# Table of distance to the site's neighbours, maximum atomic spin moment and change in volume per atom for manganese-doped crystals that contain oxygen

The following table gives distance to the site's neighbours, maximum atomic spin moment and change in volume per atom for 12 manganese-doped crystals that contain oxygen, as calculated by the unnamed code at the r2SCAN level.

| crystal | crystal structure | defect | mean distance to neighbours (Å) | max. spin moment of an atom (μB) | change in volume (%) |
|---|---|---|---|---|---|
| Ti2O | CdI2 type | Mn-doped, cell of 27 atoms | 2.324 | 3.722 | 0.0 |
| ZnSb2O4 | P4_2/mbc | Mn-doped, cell of 28 atoms | 2.154 | 4.145 | 1.2 |
| NiO | R-3m | Mn-doped, cell of 28 atoms | 2.136 | 4.229 | 1.2 |
| Ti2O3 | R-3c | Mn-doped, cell of 40 atoms | 2.128 | 4.098 | 0.3 |
| V2O3 | R-3c | Mn-doped, cell of 40 atoms | 2.108 | 4.040 | 0.1 |
| ZrO2 | P2_1/c | Mn-doped, cell of 24 atoms | 2.099 | 2.651 | −2.1 |
| InGaZnO4 | R3m | Mn-doped, cell of 49 atoms | 2.073 | 3.566 | −1.1 |
| V2ZnO4 | I4_1/amd | Mn-doped, cell of 28 atoms | 2.029 | 3.464 | 0.8 |
| MgZn3O4 | Cm | Mn-doped, −2.4% biaxial strain in the (11-20) plane, cell of 32 atoms | 2.020 | 3.931 | 0.6 |
| SnO2 | P4_2/mnm | Mn-doped, cell of 24 atoms | 1.939 | 2.706 | −2.9 |
| BaRu2O6 | P-31m | Mn-doped, cell of 27 atoms | 1.888 | 2.527 | −0.5 |
| LaYCuAuO4 | P-6m2 | Mn-doped, cell of 48 atoms | 1.838 | 3.293 | 0.3 |

Distance to the site's neighbours: maximum 2.324 Å for Mn-doped Ti2O, minimum 1.838 Å for Mn-doped LaYCuAuO4. Distance to the site's neighbours and maximum atomic spin moment tend to rise together across the table. The tendency does not hold for Mn-doped Ti2O compared with Mn-doped Ti2O3. Although Mn-doped Ti2O has the larger distance to the site's neighbours (2.324 Å, against 2.128 Å for Mn-doped Ti2O3), its maximum atomic spin moment of 3.722 μB is smaller than the 4.098 μB of Mn-doped Ti2O3. Mn-doped V2O3 and Mn-doped ZrO2 have nearly the same distance to the site's neighbours (2.108 Å and 2.099 Å) but clearly different maximum atomic spin moment (4.040 μB and 2.651 μB).